Below are 7 films that contain lithium with their density of states near the Fermi level and work function, each calculated with r2SCAN+SOC using the unnamed code. The geometries rest on a prior relaxation with PBEsol, a different method from the one used for the values.

| crystal | crystal structure | film | DOS within 0.2 eV of the Fermi level (states/eV per atom) | work function (eV) |
|---|---|---|---|---|
| LiAuAsCl(010) | Pmmn | 9.5 Å | 0.123 | 4.71 |
| Li4Ag2PbBi(11-20) | R3m | 4.7 Å | 0.242 | 3.70 |
| Li4InAg2Bi(11-20) | R3m | 11.6 Å | 0.272 | 3.79 |
| Li4MgHg2Ge(11-20) | R3m | 4.6 Å | 0.335 | 3.46 |
| CaLi2(10-10) | – | 11 Å, Ca at the surface | 0.703 | 2.81 |
| SrCaLi4(10-10) | – | 11 Å, Sr at the surface | 0.715 | 2.55 |
| BaCaLi4(10-10) | – | 11 Å, Ba at the surface | 0.740 | 2.23 |

At 0.740 states/eV per atom, the density of states near the Fermi level of BaCaLi4(10-10) is the highest in the table. The lowest density of states near the Fermi level belongs to LiAuAsCl(010), with 0.123 states/eV per atom. The density of states near the Fermi level and the work function mostly run in opposite directions: a higher density of states near the Fermi level usually comes with a smaller work function.

Li4InAg2Bi(11-20) runs against this trend. Its density of states near the Fermi level is higher than that of Li4Ag2PbBi(11-20) (0.272 states/eV per atom against 0.242 states/eV per atom), yet its work function is larger (3.79 eV against 3.70 eV). Averaged over the 3 crystals that contain calcium, the density of states near the Fermi level is 0.719 states/eV per atom. The remaining crystals average 0.243 states/eV per atom.